Volume per atom and maximum zone-centre phonon frequency without LO shift in a set of crystals of three elements

The table below gives the volume per atom and maximum zone-centre phonon frequency without LO shift of 9 crystals of three elements, calculated with PBE in GPAW 26.7.0. Mean atomic masses are included for reference. They are fixed by the composition and do not come from the calculations. As a rule, volumes obtained with PBE are slightly above measured values, leaving densities slightly below them.

| crystal | structure | mean atomic mass (u) | volume per atom (Å³) | max. phonon at Γ, no LO shift (cm⁻¹) |
|---|---|---|---|---|
| CdPb3S4 | Pmmm | 108 | 25.43 | 241 |
| NaLiHg | P-6m2 | 77 | 23.90 | 253 |
| Cs2BrF | R-3m | 91 | 38.13 | 141 |
| InCuTe2 | I-42d | 108 | 31.09 | 162 |
| LaScO3 | P-3m1 | 46 | 13.99 | 613 |
| K2CuSb | Cmcm | 66 | 33.25 | 233 |
| FeNiSi2 | P2_1 | 43 | 11.20 | 449 |
| HfSiC2 | P3m1 | 58 | 13.36 | 805 |
| CdCO3 | R-3c | 34 | 11.95 | 1352 |

Crystals with a larger volume per atom tend, on the whole, to have a lower maximum zone-centre phonon frequency without LO shift. One departure from the trend involves HfSiC2 and FeNiSi2. The volume per atom is 13.36 Å³ for HfSiC2 and 11.20 Å³ for FeNiSi2, whereas the maximum zone-centre phonon frequency without LO shift is 805 cm⁻¹ and 449 cm⁻¹ respectively, so the maximum zone-centre phonon frequency without LO shift of HfSiC2 is higher despite its larger volume per atom. In terms of maximum zone-centre phonon frequency without LO shift, CdCO3 (1352 cm⁻¹) and Cs2BrF (141 cm⁻¹) mark the two ends of the range.